Calculated density, density of states near the Fermi level, formation energy and volume per atom of crystals that contain ruthenium

We calculated the density, density of states near the Fermi level, formation energy and volume per atom of 16 crystals that contain ruthenium with r2SCAN, using VASP, and collected the results in the table below.

| crystal | density (g/cm³) | DOS within 0.2 eV of the Fermi level (states/eV per atom) | formation energy (eV/atom) | volume per atom (Å³) |
|---|---|---|---|---|
| Al4CuRu (R-3m) | 4.638 | 0.356 | -0.29 | 16.3 |
| RuS2 (rutile) | 5.278 | 0.353 | -0.38 | 17.3 |
| BaSrRu2O6 (Imm2) | 6.890 | 0.247 | -2.06 | 12.6 |
| Sr2TaRuO6 (P4/mmm) | 7.180 | 0.191 | -2.75 | 12.8 |
| TiNbRuN3 (P3m1) | 7.746 | 0.319 | -0.89 | 10.1 |
| Ti2RuMo2 (I4/mmm) | 8.484 | 0.476 | -0.46 | 15.2 |
| HfNbRu4Si4 (P4/mmm) | 8.650 | 0.549 | -0.60 | 15.1 |
| NiRu2Si2Ge (P4/mmm) | 8.710 | 0.316 | -0.36 | 12.4 |
| Ru5Si4Ge (R-3m) | 9.057 | 0.140 | -0.55 | 12.7 |
| ThRu2Sn2 (I4/mmm) | 10.305 | 0.453 | -0.35 | 21.6 |
| Ru3Mo2 (P3m1) | 11.406 | 0.884 | 0.10 | 14.4 |
| NiRu2 (Immm) | 11.451 | 0.926 | 0.08 | 12.6 |
| ThRu2Pb2 (I4/mmm) | 12.265 | 0.494 | 0.09 | 23.0 |
| TiIrRuW (P4mm) | 14.419 | 0.880 | -0.23 | 15.1 |
| IrRu3 (P-6m2) | 15.020 | 0.738 | -0.03 | 13.7 |
| RuRe3 (P2_1/m) | 18.901 | 0.821 | 0.06 | 14.5 |

The highest density belongs to RuRe3 (18.901 g/cm³), the lowest density to Al4CuRu (4.638 g/cm³). On the whole, the density and the formation energy rise together, though not in every case. Compare HfNbRu4Si4 and Al4CuRu. The density is 8.650 g/cm³ for HfNbRu4Si4 and 4.638 g/cm³ for Al4CuRu, so HfNbRu4Si4 has the higher density. Still, its formation energy of -0.60 eV/atom is lower than the -0.29 eV/atom of Al4CuRu. A calculation like this says nothing about whether each crystal can be made. A few of them are known only on paper.